The rows hold 9 crystals that contain germanium. Their formation energy and volume per atom are calculated values, obtained with MACE-MPA-0 in MACE 0.3.16. Mean atomic masses follow from the formulas. They are not results of the calculations.

| crystal | formation energy (eV/atom) | mean atomic mass (u) | volume per atom (Å³) |
|---|---|---|---|
| SiGeO4 (Ima2) | -2.3466 | 27.45 | 20.971 |
| Si2GeN4 (Cc) | -0.6897 | 26.40 | 10.382 |
| LaTiGe (P4/nmm) | -0.6369 | 86.47 | 22.972 |
| GeS2 (P4_12_12) | -0.2691 | 45.58 | 25.217 |
| Co4SiGe (P-6m2) | -0.2425 | 56.07 | 11.252 |
| Co8SiGe3 (Pmm2) | -0.1742 | 59.79 | 11.451 |
| Si2Ge3Sn (P3m1) | 0.0757 | 65.46 | 24.070 |
| SiGe7 (R3) | 0.1524 | 67.06 | 21.196 |
| SiGe2Pb (P-4m2) | 0.1976 | 95.14 | 26.216 |

- Sort the rows by formation energy, and the mean atomic mass mostly rises along with it.
- Exceptions exist. Take Co8SiGe3: its formation energy, -0.1742 eV/atom, is higher than that of LaTiGe, -0.6369 eV/atom. Yet its mean atomic mass, 59.79 u, is lower than that of LaTiGe, 86.47 u.
- The formation energy of SiGe2Pb is the highest here, at 0.1976 eV/atom. That of SiGeO4 is the lowest, at -2.3466 eV/atom.